Crystals of four elements and their density, volume per atom and maximum zone-centre phonon frequency without LO shift

For 13 crystals of four elements, density, volume per atom and maximum zone-centre phonon frequency without LO shift were calculated with UPET 0.3.1 at the PET-OMat-S level, and the results are collected below. Mean atomic masses were taken from the formulas, not from the calculations.

```
crystal	density (g/cm³)	volume per atom (Å³)	mean atomic mass (u)	max. phonon at Γ, no LO shift (cm⁻¹)
Li2MnCoAs2 (P-4m2)	5.2	14.8	46	337.43
BaEuNi4P4 (C2/m)	6.2	17.2	65	340.36
ZnCd2CuO4 (P3m1)	6.0	14.4	52	520.65
Ga2SbAs2P (I-4m2)	4.7	26.1	74	308.12
MgZn2HgS4 (P3m1)	4.5	22.5	60	363.71
La2CoCuSb4 (P-4m2)	7.4	24.7	111	184.78
NiCuAgSn (Pmn2_1)	9.5	15.3	87	196.26
AlGa3In2P6 (Cm)	4.0	22.6	54	417.62
BaMoB2O6 (R-3)	4.4	13.2	35	1166.37
Sr2FeOsO6 (Fm-3m)	6.9	12.5	52	784.12
Ta2NbBiO10 (Pm)	6.5	15.1	59	865.73
Sr2CrCuO4 (P4/mmm)	5.3	14.0	44	552.78
Hg4Te2SeS (P-42m)	7.4	32.8	146	202.42
```

For maximum zone-centre phonon frequency without LO shift, the range runs from 184.78 cm⁻¹ for La2CoCuSb4 up to 1166.37 cm⁻¹ for BaMoB2O6. As a rule, a higher maximum zone-centre phonon frequency without LO shift goes along with a lower mean atomic mass in this table. The trend does not hold for Ta2NbBiO10 and Li2MnCoAs2. Although Ta2NbBiO10 has the higher maximum zone-centre phonon frequency without LO shift (865.73 cm⁻¹ against 337.43 cm⁻¹), its mean atomic mass is higher: 59 u against 46 u. On average, the maximum zone-centre phonon frequency without LO shift comes to 777.93 cm⁻¹ for the 5 crystals that contain oxygen, against 293.84 cm⁻¹ for the rest.